A table of density, mean nearest-neighbour distance and maximum zone-centre phonon frequency without LO shift for crystals of space group Cmmm

The table lists density, mean nearest-neighbour distance and maximum zone-centre phonon frequency without LO shift for 10 crystals of space group Cmmm. All values were obtained from MACE-MPA-0 calculations in MACE.

\begin{tabular}{lrrr}
\hline
crystal & density (g/cm³) & mean nearest-neighbour distance (Å) & max. phonon at Γ, no LO shift (cm⁻¹) \\
\hline
TaGa & 12.39 & 2.808 & 195.6 \\
TiW & 11.97 & 2.747 & 220.0 \\
CoMo7 & 10.00 & 2.685 & 228.0 \\
HfTiGe2 & 8.85 & 2.646 & 261.0 \\
CaAl8CdCo2 & 3.71 & 2.526 & 450.0 \\
TaBiS4 & 5.80 & 2.494 & 362.8 \\
GeSnS4 & 3.98 & 2.453 & 317.9 \\
Ba2SrZr3O9 & 5.68 & 2.287 & 763.1 \\
Sr3HfTi2O9 & 5.84 & 2.126 & 821.6 \\
MgSb2O6 & 5.70 & 1.976 & 757.3 \\
\hline
\end{tabular}

The data show a tendency for mean nearest-neighbour distance to be smaller where maximum zone-centre phonon frequency without LO shift is higher. Compared with GeSnS4, CaAl8CdCo2 has a higher maximum zone-centre phonon frequency without LO shift (450.0 cm⁻¹ versus 317.9 cm⁻¹) and yet a larger mean nearest-neighbour distance (2.526 Å versus 2.453 Å).

On average, maximum zone-centre phonon frequency without LO shift is 780.7 cm⁻¹ for the 3 crystals that contain oxygen and 290.8 cm⁻¹ for the rest. Maximum zone-centre phonon frequencies without LO shift range from 195.6 cm⁻¹ for TaGa to 821.6 cm⁻¹ for Sr3HfTi2O9.